# Calculated mean nearest-neighbour distance and surface energy of films with (11-20) faces that contain silver

The table lists the mean nearest-neighbour distance and surface energy of 14 films with (11-20) faces that contain silver, calculated with EAM in LAMMPS 22 Jul 2025.

| crystal | crystal structure | film | mean nearest-neighbour distance (Å) | surface energy (J/m²) |
|---|---|---|---|---|
| Ag6Au(11-20) | R-3 | 11.4 Å | 2.803 | 1.11 |
| Ag(11-20) | hcp | 4.3 Å | 2.791 | 1.02 |
| Ag3Au(11-20) | R-3m | 8.6 Å | 2.782 | 1.10 |
| Al6Ag(11-20) | R-3 | 11.3 Å | 2.775 | 1.11 |
| AlAg(11-20) | WC type | 5.9 Å | 2.746 | 1.11 |
| Ag3Pd(11-20) | P-6m2 | 4.2 Å | 2.732 | 1.25 |
| AgAu(11-20) | WC type | 4.3 Å | 2.704 | 1.16 |
| AgPt(11-20) | WC type | 8.4 Å | 2.639 | 1.80 |
| AlCuAg(11-20) | R3m | 4.3 Å | 2.604 | 1.33 |
| Cu4Ag3Pt(11-20) | R3m | 6.8 Å | 2.583 | 1.47 |
| CuAg(11-20) | P3m1 | 6.9 Å | 2.562 | 1.09 |
| Cu2Ag(11-20) | P-3m1 | 5.4 Å | 2.541 | 1.36 |
| CoAg(11-20) | R-3m | 5.4 Å | 2.539 | 1.34 |
| Cu3AgPt(11-20) | R3m | 4.1 Å | 2.536 | 1.85 |

Cu3AgPt(11-20) has the highest surface energy in the table, at 1.85 J/m², while Ag(11-20) has the lowest, at 1.02 J/m². As a rule, though not always, a larger mean nearest-neighbour distance comes with a lower surface energy. Ag3Pd(11-20) does not follow this pattern: its mean nearest-neighbour distance is larger than that of CuAg(11-20) (2.732 Å against 2.562 Å), yet its surface energy is higher (1.25 J/m² against 1.09 J/m²). The same departure is seen for AgPt(11-20) relative to CoAg(11-20), where AgPt(11-20) has the larger mean nearest-neighbour distance (2.639 Å against 2.539 Å) and yet a surface energy that is higher (1.80 J/m² versus 1.34 J/m²). Averaged over the 3 crystals that contain platinum, the surface energy is 1.71 J/m², compared with 1.18 J/m² for the others. With nearly identical mean nearest-neighbour distance (2.539 Å for CoAg(11-20), 2.536 Å for Cu3AgPt(11-20)), the two crystals still show a clear difference in surface energy: 1.34 J/m² and 1.85 J/m² respectively.